# Mean nearest-neighbour distance and density for a set of crystals with the hcp structure

In UPET, we ran PET-OMAD-S calculations on 17 crystals with the hcp structure. The table holds the resulting mean nearest-neighbour distance and density.

| crystal | mean nearest-neighbour distance (Å) | density (g/cm³) |
|---|---|---|
| Sr | 4.190 | 2.792 |
| Ta | 2.922 | 16.559 |
| Tl | 3.426 | 11.905 |
| Re | 2.731 | 21.237 |
| Bi | 3.489 | 11.550 |
| Na | 3.717 | 1.048 |
| Ti | 2.839 | 4.755 |
| Cs | 5.464 | 1.910 |
| In | 3.293 | 7.421 |
| Rb | 4.954 | 1.641 |
| Ca | 3.857 | 1.639 |
| Fe | 2.378 | 9.450 |
| Os | 2.668 | 22.766 |
| Rh | 2.664 | 12.682 |
| Cu | 2.518 | 9.310 |
| Au | 2.856 | 19.288 |
| Sc | 3.166 | 3.159 |

Of all crystals in the table, Cs has the largest mean nearest-neighbour distance (5.464 Å), and Fe has the smallest mean nearest-neighbour distance (2.378 Å). The mean nearest-neighbour distance and the density tend to move in opposite directions in this table, although not every pair of crystals follows the pattern. Ta and Cu go against this tendency. The mean nearest-neighbour distance is 2.922 Å for Ta and 2.518 Å for Cu, so it is larger for Ta, but the density of Ta is higher: 16.559 g/cm³ compared with 9.310 g/cm³. Tl is another exception. Its mean nearest-neighbour distance of 3.426 Å is larger than the value of 2.839 Å for Ti, yet its density, 11.905 g/cm³, is higher than that of Ti (4.755 g/cm³).